# Calculated maximum gap near the Fermi level and maximum atomic spin moment of point defects in crystals that contain gallium

The maximum gap near the Fermi level and maximum atomic spin moment of 15 point defects in crystals that contain gallium have been calculated with PBE+D3, using SIESTA 5.4.2. The results are collected in the following table. Relaxation of the crystal structures was carried out earlier with PBE.

```
crystal     crystal structure                                                              defect  max. gap near the Fermi level (eV)  max. spin moment of an atom (μB)
Mg2AlGa3O8                 Cm                          Ga vacancy (4-fold site), cell of 27 atoms                                2.46                             0.550
ZnGa2S4                   I-4                                          Pb-doped, cell of 35 atoms                                1.26                             0.176
Ga2TeSe                     –  Se-on-Ga antisite (next to 1 Ga and 3 Te), sheet, cell of 64 atoms                                0.38                             0.342
BaLaGaO4                 I4mm                                        Ga vacancy, cell of 34 atoms                                3.03                             0.298
GaIn3O6                    R3                          In vacancy (site 1 of 3), cell of 39 atoms                                1.04                             0.470
AlGa2N3                  P3m1                                   Ga interstitial, cell of 37 atoms                                1.05                             0.280
AlGa4InN6                P3m1                                   Ga interstitial, cell of 37 atoms                                0.79                             0.266
Al2GaInO6                  R3                                          Cd-doped, cell of 40 atoms                                2.31                             0.133
Ga2CdS4                   I-4                                        Cd vacancy, cell of 34 atoms                                2.04                             0.372
Ga2SeS                      –    Ga vacancy (next to 1 Ga, 2 S and 1 Se), sheet, cell of 35 atoms                                1.87                             0.238
MgGaInO4                  R3m                                        Ga vacancy, cell of 27 atoms                                1.55                             0.691
AlGaO3                    R32                                        Ga vacancy, cell of 39 atoms                                3.34                             0.462
Zn3Ga2O6                  R3m                                                             16.7% N                                0.40                             0.777
GaS                         –                           S-on-Ga antisite, sheet, cell of 36 atoms                                1.39                             0.454
Al3GaO6                   R-3                                          Cd-doped, cell of 40 atoms                                3.73                             0.107
```

The largest maximum atomic spin moment in the table is found for Zn3Ga2O6 with 16.7% N (0.777 μB), the smallest for Cd-doped Al3GaO6 (0.107 μB). The values show no evident connection between the maximum atomic spin moment and the maximum gap near the Fermi level. The maximum atomic spin moment of the In vacancy in GaIn3O6, 0.470 μB, is close to that of the Ga vacancy in AlGaO3, 0.462 μB. The maximum gap near the Fermi level, however, is 1.04 eV for the In vacancy in GaIn3O6 and 3.34 eV for the Ga vacancy in AlGaO3.